Below are 10 films that contain lithium with their work function and mean nearest-neighbour distance. All values are calculated, with PBE in GPAW.

```
crystal           crystal structure                     film  work function (eV)  mean nearest-neighbour distance (Å)
Li2AgPt3(11-20)                   –   8 Å, Ag at the surface                 4.6                                 2.58
Li3Zn4Cu(111)                     –  14 Å, Cu at the surface                 4.3                                 2.53
Li3Zn2Al5(110)                    –  11 Å, Zn at the surface                 4.2                                 2.73
LiCoAs(100)                  P4/nmm                    3.8 Å                 4.2                                 2.36
Li2ZnSi3(11-20)                P3m1                    8.1 Å                 4.1                                 2.48
LiCuPb(11-20)              P6_3/mmc                    4.7 Å                 3.9                                 2.71
Li3Al5Cd2(110)                    –  11 Å, Cd at the surface                 3.8                                 2.75
Li9Al4(110)                     P-1                   13.0 Å                 3.7                                 2.70
Li3YBi2(10-10)                P-3m1                    4.0 Å                 3.4                                 2.89
Li2Lu3AuSn3(110)                  –   7 Å, Li at the surface                 3.0                                 2.79
```

I find that a larger work function usually goes with a smaller mean nearest-neighbour distance here. The tendency does not hold for Li2AgPt3(11-20) and LiCoAs(100). The work function of Li2AgPt3(11-20) is larger (4.6 eV against 4.2 eV), but its mean nearest-neighbour distance (2.58 Å) is larger than that of LiCoAs(100) (2.36 Å). In this table the largest work function belongs to Li2AgPt3(11-20), with 4.6 eV, and the smallest work function to Li2Lu3AuSn3(110), with 3.0 eV.